**Crystals of space group Pbam compared by band gaps**

Using LDA in SIESTA 5.4.2, we obtained the band gaps of 6 crystals of space group Pbam. The table shows them. We used structures relaxed with PBEsol. Mean atomic masses are taken from the formula alone.

| crystal | mean atomic mass (u) | band gap (eV) |
|---|---|---|
| Mg2SiO4 | 20.1 | 4.6 |
| Sr2Mn2O5 | 40.6 | 0.0 |
| Ti9Se2 | 53.5 | 0.0 |
| Zn2SiO4 | 31.8 | 2.5 |
| Cd2SiO4 | 45.3 | 1.0 |
| Cd2SnO4 | 58.2 | 0.4 |

The mean band gap is 2.7 eV among the 3 crystals that contain silicon and 0.1 eV among the remaining ones. Crystals with a higher mean atomic mass tend to have a smaller band gap. An exception is Cd2SnO4. Its mean atomic mass of 58.2 u is higher than the 40.6 u of Sr2Mn2O5. Its band gap of 0.4 eV is larger than the 0.0 eV of Sr2Mn2O5. Band gaps calculated with LDA tend to be too small.